### Films that contain strontium: calculated band gap, ionisation energy, electron affinity and surface energy

For 9 films that contain strontium, the table reports band gap, ionisation energy, electron affinity and surface energy as obtained from calculations with HSE06. These calculations were carried out in VASP 6.6.1.

\begin{tabular}{lrrrrrr}
\hline
crystal & crystal structure & film & band gap (eV) & ionisation energy (eV) & electron affinity (eV) & surface energy (J/m²) \\
\hline
Sr2ZnBiP(010) & P2\_1/m & 8.9 Å & 1.28 & 4.3 & 3.012 & 0.75 \\
SrAgBiSe3(010) & P2\_1/m & 10.4 Å & 2.18 & 5.9 & 3.717 & 0.39 \\
SrS3(010) & Aea2 & 16.1 Å & 2.32 & 5.6 & 3.258 & 0.26 \\
Sr2ScBiO6(11-20) & R-3 & 11.6 Å & 2.88 & 6.9 & 4.025 & 1.12 \\
SrZnO2(010) & Pnma & 8.3 Å & 2.94 & 5.0 & 2.061 & 1.42 \\
SrAlGaSe4(100) & P4/nbm & 15.3 Å & 3.02 & 6.7 & 3.701 & 0.21 \\
Sr5TeSe4(001) & I4/m & 6.3 Å & 3.28 & 5.1 & 1.863 & 0.32 \\
SrGeTeO6(11-20) & P312 & 7.6 Å & 3.48 & 7.9 & 4.382 & 1.22 \\
SrO2(100) & Cmcm & 12.9 Å & 3.94 & 5.1 & 1.121 & 0.39 \\
\hline
\end{tabular}

- The data show a tendency for the electron affinity and the ionisation energy to move together. A crystal with a larger electron affinity mostly has a higher ionisation energy.
- The trend does not hold for Sr2ZnBiP(010) relative to SrO2(100). The electron affinity is larger for Sr2ZnBiP(010) (3.012 eV) than for SrO2(100) (1.121 eV). The ionisation energy of Sr2ZnBiP(010) (4.3 eV) is nonetheless lower than that of SrO2(100) (5.1 eV).
- Across the table, the ionisation energy is highest for SrGeTeO6(11-20) and lowest for Sr2ZnBiP(010). The two values are 7.9 eV and 4.3 eV.